**Table of minimum direct gap and formation energy for crystals that contain gallium**

The following table gives minimum direct gap and formation energy for 13 crystals that contain gallium. The values were obtained with HSE06, as implemented in the unnamed plane-wave code. Unlike the other columns, the mean atomic mass requires no calculation beyond the formula.

```
crystal      structure  minimum direct gap (eV)  mean atomic mass (u)  formation energy (eV/atom)
Ba2Al3GaO8          P3                    5.578                 39.52                      −2.947
TaGaO4            P2/c                    5.413                 52.44                      −2.533
GaAlAs2          I-42d                    2.078                 61.64                      −0.544
Al2Ga4As3P3       P3m1                    1.819                 54.21                      −0.530
AlGaIn2P4          R3m                    1.788                 56.28                      −0.449
Y3Sc2GaN6         C2/m                    1.504                 42.53                      −1.513
GaCuSe2           R-3m                    1.456                 72.80                      −0.378
Ga2Ag2TeSe3         C2                    1.315                 89.96                      −0.526
Ga2GeTe          I-42d                    0.952                 84.92                      −0.253
AlGa4P4N           R3m                    0.918                 44.38                      −0.452
GaCdSbSe           R3m                    0.875                 95.72                      −0.495
Al2Ga4Sb3P3       P3m1                    0.248                 65.92                      −0.304
Ga2In2Sb3As       Pmm2                    0.196                101.16                      −0.245
```

Of the crystals listed, Ba2Al3GaO8 has the largest minimum direct gap (5.578 eV) and Ga2In2Sb3As the smallest (0.196 eV). Crystals with a higher formation energy mostly have a smaller minimum direct gap. The tendency fails for AlGaIn2P4 and Ga2Ag2TeSe3. Although AlGaIn2P4 has the higher formation energy, −0.449 eV/atom against −0.526 eV/atom, its minimum direct gap of 1.788 eV is larger than the 1.315 eV of Ga2Ag2TeSe3. Crystals that contain antimony, 3 in this table, reach a mean minimum direct gap of 0.440 eV. The remaining crystals have a mean of 2.282 eV. Whether every crystal listed here can be synthesized is not established by these calculations. Some are known only as hypothetical structures.